**Calculated elastic constant C12, minimum direct gap and longitudinal speed of sound of crystals of space group R-3 that contain selenium**

Below are 6 crystals of space group R-3 that contain selenium with their elastic constant C12, minimum direct gap and longitudinal speed of sound. Every value comes from a PBEsol calculation in VASP.

```
crystal     C12 (GPa)  minimum direct gap (eV)  longitudinal speed of sound (km/s)
MgSnSe3         50.49                      0.3                               4.093
MgTiSe3         44.22                      0.6                               4.610
MgSiSe3         54.42                      1.0                               4.900
MgHfSe3         46.25                      1.7                               4.066
Mg6TeSeO12      89.04                      2.8                               7.458
Mg6WSeO12       86.56                      3.0                               7.200
```

Of all entries, Mg6TeSeO12 shows the highest longitudinal speed of sound and MgHfSe3 the lowest longitudinal speed of sound. In general, the longitudinal speed of sound is higher where the elastic constant C12 is higher, though not in every case. The tendency does not hold for MgSnSe3 and MgTiSe3. The elastic constant C12 of MgSnSe3 is higher (50.49 GPa against 44.22 GPa), but its longitudinal speed of sound is lower (4.093 km/s against 4.610 km/s).